## Mean nearest-neighbour distance and band gap of crystals that contain calcium: calculated values

The following table covers 12 crystals that contain calcium. The mean nearest-neighbour distance and band gap given there were calculated in ABINIT with LDA.

| crystal | structure | mean nearest-neighbour distance (Å) | band gap (eV) |
|---|---|---|---|
| CaPd2As2 | I4/mmm | 2.609 | 0.00 |
| CaSn | Cmcm | 3.021 | 0.00 |
| CaGe2 | R-3m | 2.680 | 0.00 |
| CaAuP | half-Heusler | 2.722 | 0.00 |
| CaSi2 | R-3m | 2.597 | 0.00 |
| CaPt5 | P6/mmm | 2.707 | 0.00 |
| SrCaS2 | R-3m | 2.841 | 2.03 |
| SrCaSn2O6 | Imm2 | 2.105 | 2.35 |
| SrCaO2 | R-3m | 2.419 | 3.19 |
| SrCaZr2O6 | Imm2 | 2.125 | 3.72 |
| CaPbF6 | Fm-3m | 2.073 | 3.77 |
| Sr3CaF8 | Pm-3m | 2.373 | 6.90 |

The mean nearest-neighbour distance ranges from 2.073 Å for CaPbF6 to 3.021 Å for CaSn. There is a general tendency for the band gap to be smaller where the mean nearest-neighbour distance is larger. For SrCaS2 and CaPd2As2 the tendency is reversed. The mean nearest-neighbour distance is 2.841 Å for SrCaS2 and 2.609 Å for CaPd2As2, while the band gap is 2.03 eV and 0.00 eV, so that the band gap of SrCaS2 is larger despite its larger mean nearest-neighbour distance.